### Computed maximum atomic spin moment and maximum gap near the Fermi level of point defects in crystals that contain gallium

The maximum atomic spin moment and maximum gap near the Fermi level of 12 point defects in crystals that contain gallium were calculated with PW91 in SIESTA 5.4.2 and are gathered in the table that follows. Before these calculations, each structure was relaxed with PBE.

| crystal | crystal structure | defect | max. spin moment of an atom (μB) | max. gap near the Fermi level (eV) |
|---|---|---|---|---|
| Nb3Ga3N8 | Pm | Zn-doped, cell of 28 atoms | 0.2 | 1.5 |
| Mg2Al3GaO8 | C2/m | Na-doped, cell of 28 atoms | 0.2 | 3.3 |
| AlGa3O6 | R3 | Pb-doped, cell of 40 atoms | 0.2 | 1.4 |
| Al5GaN6 | Cm | Al interstitial, cell of 37 atoms | 0.3 | 1.1 |
| Li2AlGaO4 | C222_1 | Sn-doped, cell of 32 atoms | 0.3 | 2.6 |
| GaInCu2O4 | P-3m1 | In vacancy, cell of 31 atoms | 0.3 | 0.3 |
| ScGaCu2O4 | P-3m1 | Ga vacancy, cell of 31 atoms | 0.3 | 1.5 |
| Al2GaInO6 | R3 | In vacancy, cell of 39 atoms | 0.6 | 2.7 |
| AlGa2N3 | P3m1 | Ga vacancy (site 1 of 2), cell of 23 atoms | 0.6 | 0.9 |
| GaAlN2 | P3m1 | Al vacancy, cell of 35 atoms | 0.7 | 1.9 |
| GaInO3 | P6_3/mmc | N-doped, cell of 30 atoms | 0.8 | 1.2 |
| Be2Al3GaO8 | Pm | Al vacancy (site 1 of 3), cell of 41 atoms | 1.0 | 3.0 |

- No crystal here exceeds Na-doped Mg2Al3GaO8 in maximum gap near the Fermi level, and none falls below the In vacancy in GaInCu2O4, whose value of 0.3 eV compares with 3.3 eV for Na-doped Mg2Al3GaO8.
- Plotted against each other, the maximum atomic spin moment and the maximum gap near the Fermi level of these crystals scatter without a clear trend.
- A mean maximum gap near the Fermi level of 2.1 eV is found for the 8 crystals that contain aluminium, compared with 1.1 eV for all other entries.